## Density and mean nearest-neighbour distance across crystals that contain lead

What follows are the calculated density and mean nearest-neighbour distance of 8 crystals that contain lead. The method was PET-OMAD-S, and the program was UPET. The mean atomic mass comes from the formula alone, not from the calculations.

| crystal | structure | density (g/cm³) | mean atomic mass (u) | mean nearest-neighbour distance (Å) |
|---|---|---|---|---|
| ZrHfPb2O6 | R3m | 9.05 | 78 | 2.1074 |
| Nb3SnPb2O9 | P-3m1 | 8.03 | 64 | 2.1758 |
| MgPbSeS | P3m1 | 4.71 | 86 | 2.5771 |
| SnPb2S3 | P-3m1 | 6.96 | 105 | 2.9070 |
| SrPbAsI | Pmm2 | 4.55 | 124 | 2.9198 |
| Zr2Pb3Te7 | I4/mmm | 7.23 | 141 | 2.9357 |
| Pb3SeS2 | Cmcm | 7.95 | 127 | 2.9369 |
| PdPb2 | I4/mcm | 12.56 | 174 | 2.9409 |

The mean nearest-neighbour distance is largest for PdPb2 (2.9409 Å) and smallest for ZrHfPb2O6 (2.1074 Å). Look down the table, and a pattern appears. A larger mean nearest-neighbour distance generally goes with a higher mean atomic mass. The tendency does not hold for Nb3SnPb2O9 and ZrHfPb2O6. Of the two, Nb3SnPb2O9 has the larger mean nearest-neighbour distance, at 2.1758 Å compared with 2.1074 Å. But its mean atomic mass of 64 u is lower than the 78 u of ZrHfPb2O6. A similar mean nearest-neighbour distance does not guarantee a similar mean atomic mass. Pb3SeS2 and PdPb2 show this, with mean nearest-neighbour distance values of 2.9369 Å and 2.9409 Å but mean atomic mass values of 127 u and 174 u.